For 12 films with (110) faces, the density of states near the Fermi level and work function were calculated with PBE. The calculations were run in CP2K 2026.2, and the results are collected in the table below. The geometries used here come from an earlier relaxation with PBEsol.

| crystal | crystal structure | film | DOS within 0.2 eV of the Fermi level (states/eV per atom) | work function (eV) |
|---|---|---|---|---|
| ZrN(110) | rock salt | 14.5 Å | 0.35 | 2.71 |
| HfN(110) | rock salt | 9.5 Å | 0.41 | 3.46 |
| TiTaC(110) | Imma | 6.5 Å | 0.63 | 3.95 |
| Nb3Mo4(110) | C2/m | 4.4 Å | 1.21 | 4.08 |
| AlWAs(110) | I4mm | 4.6 Å | 0.90 | 4.12 |
| WSi2(110) | I4/mmm | 15.9 Å | 0.40 | 4.43 |
| CoSi2(110) | fluorite | 3.8 Å | 0.65 | 4.78 |
| TaReTe2S2(110) | Imm2 | 5.1 Å | 0.72 | 4.80 |
| AlCo(110) | – | 10 Å, Al at the surface | 0.60 | 4.95 |
| MoB4(110) | Immm | 15.2 Å | 0.19 | 5.05 |
| Au(110) | fcc | 4.3 Å | 0.39 | 5.20 |
| PtRh(110) | P4/mmm | 7.7 Å | 1.60 | 5.43 |

The work function ranges from 2.71 eV for ZrN(110) to 5.43 eV for PtRh(110). No clear trend connects the density of states near the Fermi level with the work function here.